# Calculated mean nearest-neighbour distance, density and Debye temperature of crystals that contain silicon

Each row of the table below is one of 11 crystals that contain silicon. The columns give the mean nearest-neighbour distance, density and Debye temperature, which we calculated with PET-MAD-S 1.6 in UPET.

| crystal | mean nearest-neighbour distance (Å) | density (g/cm³) | elastic Debye temperature (K) |
|---|---|---|---|
| SiSn5 (P-3m1) | 2.72 | 5.26 | 211.36 |
| ZrTiSi2Ge2 (C2) | 2.64 | 5.80 | 473.27 |
| TaNbW2Si6Ge2 (Pm) | 2.63 | 9.25 | 537.58 |
| SiSn (P3m1) | 2.57 | 4.49 | 289.11 |
| SiGe3Sn2 (Cmc2_1) | 2.49 | 5.13 | 299.11 |
| Si5Sn3 (P-43m) | 2.47 | 4.07 | 337.24 |
| TaWSiC (P3m1) | 2.31 | 12.86 | 467.71 |
| BSi2As (I-42d) | 2.12 | 3.63 | 596.23 |
| Si5Ge2C3 (C2) | 2.01 | 3.86 | 719.31 |
| Si8GeC3 (Cm) | 1.95 | 2.89 | 581.74 |
| Si4SnC5 (P3m1) | 1.90 | 4.21 | 866.39 |

Of all the crystals, Si4SnC5 had the highest Debye temperature (866.39 K), while SiSn5 had the lowest (211.36 K). When we sorted the crystals by mean nearest-neighbour distance, the Debye temperature mostly went the other way: where the mean nearest-neighbour distance was larger, the Debye temperature was usually lower.

The trend did not hold for every pair. ZrTiSi2Ge2 had the larger mean nearest-neighbour distance (2.64 Å against 2.49 Å), yet its Debye temperature (473.27 K) was higher than that of SiGe3Sn2 (299.11 K). We found a further exception when we compared TaNbW2Si6Ge2 with Si5Sn3. The mean nearest-neighbour distance of TaNbW2Si6Ge2 was larger, at 2.63 Å against 2.47 Å, while its Debye temperature was higher, at 537.58 K against 337.24 K. The mean Debye temperature was 658.79 K for the 4 crystals that contain carbon and 391.99 K for all the others.